Computed density of states near the Fermi level and net spin moment per atom for a set of films with (100) faces

Below are 15 films with (100) faces with their density of states near the Fermi level and net spin moment per atom. All values were calculated with r2SCAN using the unnamed plane-wave code. The geometries come from a prior relaxation with PBE.

```
crystal	crystal structure	film	DOS within 0.2 eV of the Fermi level (states/eV per atom)	net moment per atom (μB)
Ni2PtRu(100)	–	9 Å, Ru at the surface	1.091	1.022
FeNi(100)	C2/m	4.1 Å	1.090	1.835
TaMn(100)	Cmmm	11.1 Å	0.959	0.972
MnFe6(100)	C2/m	10.1 Å	0.870	2.850
FeCo5Ru(100)	–	8 Å, Ru at the surface	0.785	2.037
NbMnGe2Pb2(100)	–	8 Å, Pb at the surface	0.730	0.484
Fe7Os2C3(100)	–	8 Å, Os at the surface	0.691	1.555
NbMnGe2Sn2(100)	–	8 Å, Sn at the surface	0.643	0.458
AlFe6AsN2(100)	I-42m	7.8 Å	0.636	1.361
TiFeB2(100)	Pmn2_1	6.0 Å	0.586	0.377
NbMnGe4(100)	–	8 Å, Ge at the surface	0.561	0.476
Mn2AlAs(100)	P2_1	9.4 Å	0.538	1.465
NbMnSi2Ge2(100)	–	8 Å, Si at the surface	0.437	0.401
VO2(100)	P4_2/mnm	6.9 Å	0.369	0.333
VW2MoSi8(100)	–	9 Å, V at the surface	0.350	0.187
```

Net spin moment per atom ranges from 0.187 μB for VW2MoSi8(100) to 2.850 μB for MnFe6(100). Where the net spin moment per atom is larger, the density of states near the Fermi level is mostly higher too. FeCo5Ru(100) goes against this: its net spin moment per atom is larger than that of Ni2PtRu(100) (2.037 μB against 1.022 μB), yet its density of states near the Fermi level is lower (0.785 states/eV per atom against 1.091 states/eV per atom). Averaged over the 6 crystals that contain iron, the net spin moment per atom is 1.669 μB. For the remaining crystals it is 0.644 μB.